**Crystals that contain nickel compared by Fermi velocity, net spin moment per atom and degree of spin polarisation near the Fermi level**

Here 10 crystals that contain nickel are set side by side by their Fermi velocity, net spin moment per atom and degree of spin polarisation near the Fermi level. Every value was computed with LDA using SIESTA. Before these calculations, the crystal structures had been relaxed with a different method, PBEsol.

| crystal | mean Fermi velocity (×10⁵ m/s) | net moment per atom (μB) | degree of spin polarisation (%) |
|---|---|---|---|
| FeCo2Ni (P-6m2) | 2.2 | 1.5 | 36 |
| MnFeNiPd (Pmm2) | 2.8 | 1.8 | 37 |
| Fe2NiPt (Pmmm) | 3.9 | 1.6 | 40 |
| MnFeNiPd (P4mm) | 3.2 | 1.8 | 46 |
| VNiP (half-Heusler) | 1.8 | 0.6 | 58 |
| FeCoNi2 (P4mm) | 2.7 | 1.3 | 58 |
| FeCoNi2 (Pmmm) | 2.6 | 1.3 | 60 |
| CoNi (WC type) | 3.2 | 1.1 | 70 |
| FeNi2Ge (P4/mmm) | 1.9 | 0.6 | 70 |
| Ni3Au (Imm2) | 1.7 | 0.4 | 75 |

Averaged over the 7 crystals that contain iron, the net spin moment per atom comes to 1.4 μB. The remaining crystals average 0.7 μB. Broadly speaking, a higher degree of spin polarisation near the Fermi level goes hand in hand with a smaller net spin moment per atom in this table. MnFeNiPd (P4mm) and FeCo2Ni go against the tendency: MnFeNiPd (P4mm) has the higher degree of spin polarisation near the Fermi level of the two (46 % against 36 %), while its net spin moment per atom is larger (1.8 μB against 1.5 μB).